Net spin moments per atom of crystals that contain silicon

The table below holds 11 crystals that contain silicon. Its columns give the net spin moments per atom. The values come from calculations with PBE in Quantum ESPRESSO 7.5. The geometries come from an earlier relaxation with PBEsol. The column for mean atomic mass comes from the chemical formula alone.

| crystal | structure | mean atomic mass (u) | net moment per atom (μB) |
|---|---|---|---|
| HfMnSi | Cmcm | 87 | 0.40 |
| Fe5Si3 | P6_3/mcm | 45 | 0.92 |
| La2MnCoSiGe | Pmm2 | 82 | 0.11 |
| Ru4SiGe | P-6m2 | 84 | 0.23 |
| Co6Si5Ge | Pmm2 | 47 | 0.17 |
| ZrVCoSi2 | I-4m2 | 51 | 0.38 |
| Mn2CdSiO6 | P-3m1 | 35 | 0.80 |
| Ni2SiO4 | spinel | 30 | 0.57 |
| La2NiSiO6 | P4/mmm | 46 | 0.05 |
| MnSiN2 | P3m1 | 28 | 0.00 |
| AgRu3Si2 | P6/mmm | 78 | 0.38 |

For these crystals, the mean atomic mass and the net spin moment per atom appear unrelated. Of all crystals in the table, Fe5Si3 has the largest net spin moment per atom, at 0.92 μB. The smallest net spin moment per atom belongs to MnSiN2, at 0.00 μB. Split the table into two groups. The 3 crystals that contain germanium average 0.17 μB in net spin moment per atom. The rest average 0.44 μB.